# Formation energy, minimum direct gap and lattice parameter a for crystals of space group P2/c

We calculated the formation energy, minimum direct gap and lattice parameter a of 9 crystals of space group P2/c at the HSE06 level with the unnamed plane-wave code. The values are listed in the table below.

```
crystal  formation energy (eV/atom)  minimum direct gap (eV)  a (Å)
MgWS4                         −0.65                     0.46  5.735
NbBiO4                        −2.12                     3.34  5.243
NbTlO4                        −1.87                     3.79  4.968
NbInO4                        −2.33                     5.03  4.844
ScTaO4                        −3.35                     5.84  4.801
ZnMoO4                        −1.79                     3.77  4.700
MgWO4                         −2.45                     5.04  4.691
NbGaO4                        −2.41                     4.90  4.602
TaGaO4                        −2.53                     5.41  4.596
```

There is a general tendency for the minimum direct gap to decrease as the formation energy increases. A comparison of NbTlO4 and NbBiO4 runs against this tendency. NbTlO4 has the higher formation energy of the two (−1.87 eV/atom against −2.12 eV/atom), while its minimum direct gap (3.79 eV) is larger than that of NbBiO4 (3.34 eV). The values of formation energy span the interval between −3.35 eV/atom, for ScTaO4, and −0.65 eV/atom, for MgWS4. The values NbGaO4 −2.41 eV/atom, NbInO4 −2.33 eV/atom, NbTlO4 −1.87 eV/atom show a monotonic increase in the formation energy as the varying element descends its group.